Listed here are the effective hole mass, effective electron mass and minimum direct gap of 11 crystals of three elements, each value calculated with AK13 in VASP. I had relaxed the crystal structures with r2SCAN before these calculations.

| crystal | structure | hole mass (mₑ) | electron mass (mₑ) | minimum direct gap (eV) |
|---|---|---|---|---|
| ScSbO4 | Cmmm | 2.1 | 0.45 | 2.59 |
| Al2TeSe4 | I4/m | 1.6 | 0.84 | 2.36 |
| Ca2MgO3 | P-3m1 | 1.2 | 0.89 | 5.84 |
| CsCd4P3 | P4/mmm | 0.7 | 0.30 | 1.10 |
| NbRuP | half-Heusler | 0.6 | 0.30 | 1.71 |
| TiIrSb | half-Heusler | 0.6 | 0.69 | 1.86 |
| SrAl2C2 | P-3m1 | 0.5 | 0.40 | 2.09 |
| CsBe4P3 | P4/mmm | 0.4 | 0.33 | 1.35 |
| Ga3B2P5 | R3m | 0.3 | 0.31 | 1.16 |
| HfIrSb | half-Heusler | 0.3 | 0.19 | 1.28 |
| In2AsP | I-42d | 0.2 | 0.09 | 1.12 |

Of the crystals listed, Ca2MgO3 has the largest minimum direct gap (5.84 eV) and CsCd4P3 the smallest minimum direct gap (1.10 eV). The minimum direct gap tends to grow with the effective electron mass, with some exceptions. I note CsCd4P3 and HfIrSb as one departure from the rule. The effective electron mass of CsCd4P3 (0.30 mₑ) is larger than that of HfIrSb (0.19 mₑ), and still its minimum direct gap, 1.10 eV, is smaller than 1.28 eV. Averaged over the 5 crystals that contain phosphorus, the minimum direct gap is 1.29 eV. For the rest it is 2.67 eV.